## Crystals that contain cadmium: calculated maximum zone-centre phonon frequency without LO shift, Debye temperature and density

The following data cover 10 crystals that contain cadmium. For each crystal they give the maximum zone-centre phonon frequency without LO shift, Debye temperature and density, calculated with PET-MAD-S 1.6 in UPET.

\begin{tabular}{lrrrr}
\hline
crystal & structure & max. phonon at Γ, no LO shift (cm⁻¹) & elastic Debye temperature (K) & density (g/cm³) \\
\hline
CdPd2Pt & C2/m & 206 & 242.33 & 13.492 \\
BaCd2TeC & P3m1 & 430 & 226.11 & 6.418 \\
CdSnTeS & P4/mmm & 163 & 233.54 & 6.104 \\
CdTe & wurtzite & 142 & 156.37 & 5.657 \\
Zn3CdTe3S & Pmm2 & 270 & 221.99 & 5.467 \\
ZnCdSe2 & R3m & 209 & 217.78 & 5.425 \\
Zn2Cd2SeS3 & P3m1 & 333 & 252.44 & 4.750 \\
Zn4CdSe2S3 & R3m & 333 & 281.68 & 4.750 \\
MgCd7Se2S6 & P3m1 & 369 & 207.04 & 4.668 \\
Zn3Cd2SeS4 & R3m & 338 & 265.21 & 4.647 \\
\hline
\end{tabular}

No systematic trend links the maximum zone-centre phonon frequency without LO shift to the Debye temperature in this set.